# Calculated band gap, ionisation energy and electron affinity of films that contain indium

Below are 8 films that contain indium with their band gap, ionisation energy and electron affinity, as calculated using SIESTA 5.4.2 with PW91. All geometries come from an earlier relaxation with PBEsol.

```
crystal            crystal structure    film  band gap (eV)  ionisation energy (eV)  electron affinity (eV)
In2Si2O7(110)                   C2/m   5.2 Å           2.06                   7.244                    5.18
In3SbAs2(100)                  I-4m2   4.4 Å           1.20                   4.793                    3.60
Ga2In2As3P(010)                   Cm  10.3 Å           0.90                   4.922                    4.02
AlInSe3(11-20)                   R3c  13.3 Å           0.88                   5.892                    5.01
In2O3(100)                      C2/m  17.4 Å           0.78                   6.405                    5.63
GaInN2(010)                       Cm   5.0 Å           0.68                   5.258                    4.58
InAs(110)                zinc blende   6.5 Å           0.46                   4.880                    4.42
GaIn2SbAs2(11-20)               P3m1   6.5 Å           0.34                   4.777                    4.43
```

Crystals with a higher ionisation energy mostly have a larger electron affinity as well, though not in every case. Compare Ga2In2As3P(010) with GaIn2SbAs2(11-20). The ionisation energy of Ga2In2As3P(010) is higher (4.922 eV against 4.777 eV), yet its electron affinity (4.02 eV) is smaller than that of GaIn2SbAs2(11-20) (4.43 eV). The highest ionisation energy in the table belongs to In2Si2O7(110) (7.244 eV), the lowest to GaIn2SbAs2(11-20) (4.777 eV). Similar ionisation energy does not guarantee similar electron affinity: In3SbAs2(100) (4.793 eV, 3.60 eV) and GaIn2SbAs2(11-20) (4.777 eV, 4.43 eV) are a case in point.